# Crystals that contain lead and their calculated Debye temperature and volume per atom

The following table reports the Debye temperature and volume per atom of 6 crystals that contain lead. All values were computed at the SevenNet-0 level with SevenNet.

| crystal | structure | elastic Debye temperature (K) | volume per atom (Å³) |
|---|---|---|---|
| GePbO4 | Cmmm | 404.1 | 12.090 |
| BaSrTiPbO6 | Pmm2 | 379.9 | 14.768 |
| BaSrPbF6 | P3m1 | 276.7 | 18.473 |
| CdPb3S4 | Pmmm | 205.9 | 25.519 |
| SnPb6Te7 | R-3 | 169.8 | 35.059 |
| TlPbBr3 | Pnma | 86.9 | 35.852 |

Without exception, the order of the crystals by Debye temperature is the inverse of their order by volume per atom. The largest volume per atom in the table is that of TlPbBr3, at 35.852 Å³, whereas GePbO4, at 12.090 Å³, has the smallest.